Here we consider 11 crystals that contain boron and report their formation energy, minimum optical phonon frequency, density of states near the Fermi level and maximum zone-centre phonon frequency without LO shift, which were calculated at the PBEsol level with the unnamed plane-wave code.

```
crystal,structure,formation energy (eV/atom),min. optical phonon at Γ (cm⁻¹),DOS within 0.2 eV of the Fermi level (states/eV per atom),"max. phonon at Γ, no LO shift (cm⁻¹)"
LuB2,P6/mmm,-0.7528,362.95,0.3,699
NbVBC,R3m,-0.5150,211.81,0.5,703
LaCr2B6,Immm,-0.5795,179.61,0.4,836
YCr2B6,Immm,-0.6219,168.14,0.4,928
AlRe2B2,Cmmm,-0.2406,90.94,0.3,769
Ti2AlB,P6_3/mmc,-0.3627,86.55,0.7,616
GaB2Sb3,P3m1,0.3495,48.57,0.1,572
In2BAs3,Imm2,0.0285,45.83,0.0,599
AlInBSb3,Cm,0.1763,41.33,0.0,537
InAu2BS4,I-4,-0.2253,-31.67,0.1,589
Ga2BC2,I4/mmm,0.7020,-122.69,0.2,1528
```

In most cases, a crystal with a higher formation energy than another has a lower minimum optical phonon frequency. Among the departures from this tendency is GaB2Sb3. Its formation energy of 0.3495 eV/atom exceeds the -0.2253 eV/atom of InAu2BS4, whereas its minimum optical phonon frequency (48.57 cm⁻¹) is higher than the -31.67 cm⁻¹ found for InAu2BS4. The formation energy ranges from -0.7528 eV/atom for LuB2 to 0.7020 eV/atom for Ga2BC2.

In the table of phonon frequencies, negative values stand for imaginary frequencies. An imaginary frequency means that the structure is not stable in this form.